# Fermi velocity and density of states near the Fermi level for a set of crystals of three elements

So far, 11 crystals of three elements have been calculated with SCAN in VASP 6.6.1, and their Fermi velocity and density of states near the Fermi level are listed in the table. Before these calculations, all structures were relaxed with PBEsol. The column of mean atomic masses follows from each formula and needs no calculation.

<table>
<tr><th>crystal</th><th>structure</th><th>mean atomic mass (u)</th><th>mean Fermi velocity (×10⁵ m/s)</th><th>DOS within 0.2 eV of the Fermi level (states/eV per atom)</th></tr>
<tr><td>Fe2CoNi</td><td>I-4m2</td><td>57.33</td><td>3.67</td><td>0.663</td></tr>
<tr><td>TaNbC2</td><td>Pmm2</td><td>74.47</td><td>3.73</td><td>0.764</td></tr>
<tr><td>TaVSi2</td><td>Pmm2</td><td>72.02</td><td>4.57</td><td>0.491</td></tr>
<tr><td>LaCu2Si</td><td>R-3m</td><td>73.52</td><td>4.99</td><td>0.547</td></tr>
<tr><td>Co2WMo</td><td>Cmmm</td><td>99.41</td><td>5.79</td><td>0.494</td></tr>
<tr><td>ZnPbTe2</td><td>R-3m</td><td>131.94</td><td>6.26</td><td>0.167</td></tr>
<tr><td>AgSbTe2</td><td>R-3m</td><td>121.21</td><td>7.45</td><td>0.274</td></tr>
<tr><td>MgIn2As</td><td>Cm</td><td>82.22</td><td>7.94</td><td>0.199</td></tr>
<tr><td>ZnAl2Pt</td><td>P-3m1</td><td>78.61</td><td>8.69</td><td>0.422</td></tr>
<tr><td>AlInAs2</td><td>P4/mmm</td><td>72.91</td><td>9.92</td><td>0.333</td></tr>
<tr><td>Ga2TeSe</td><td>R-3m</td><td>86.50</td><td>9.96</td><td>0.384</td></tr>
</table>

The highest density of states near the Fermi level in the table belongs to TaNbC2, at 0.764 states/eV per atom, and the lowest to ZnPbTe2, at 0.167 states/eV per atom. With some exceptions, the crystals whose Fermi velocity is higher show a lower density of states near the Fermi level. For Ga2TeSe and ZnPbTe2, things go the other way: Ga2TeSe leads in Fermi velocity with 9.96 ×10⁵ m/s against 6.26 ×10⁵ m/s, but its density of states near the Fermi level is higher, at 0.384 states/eV per atom compared with 0.167 states/eV per atom. The 3 crystals that contain tellurium have a mean density of states near the Fermi level of 0.275 states/eV per atom, and the others one of 0.489 states/eV per atom.